Calculated values of volume per atom and density of states near the Fermi level follow for 14 crystals of two elements. Method: r2SCAN+D3(BJ)-ATM+SOC. Program: the unnamed code. Mean atomic mass is included for reference. It is derived from the formula alone.

```
crystal           mean atomic mass (u)  volume per atom (Å³)  DOS within 0.2 eV of the Fermi level (states/eV per atom)
InTe (rock salt)                 121.2                 29.77                                                        0.5
Pt2Si (I4/mmm)                   139.4                 15.30                                                        0.3
AgAu5 (R32)                      182.1                 17.20                                                        0.3
CuAu3 (Cmmm)                     163.6                 15.97                                                        0.3
InS (rock salt)                   73.4                 22.05                                                        0.5
Au5Pd (R32)                      181.9                 16.80                                                        0.3
Nb2Pd (P4/nmm)                    97.4                 16.85                                                        0.8
InSe (rock salt)                  96.9                 24.78                                                        0.5
Au5Sn (R32)                      183.9                 18.03                                                        0.3
WC (rock salt)                    97.9                 10.34                                                        0.5
NbGe2 (I4/mmm)                    79.4                 16.08                                                        0.3
Ti2Pd (P4/nmm)                    67.4                 16.07                                                        1.2
V2Pd (P4/nmm)                     69.4                 13.68                                                        0.9
AgAu3 (Cmmm)                     174.7                 17.13                                                        0.3
```

Knowing the volume per atom of a crystal in this table does not help predict its mean atomic mass. The volume per atom ranges from 10.34 Å³ for WC to 29.77 Å³ for InTe.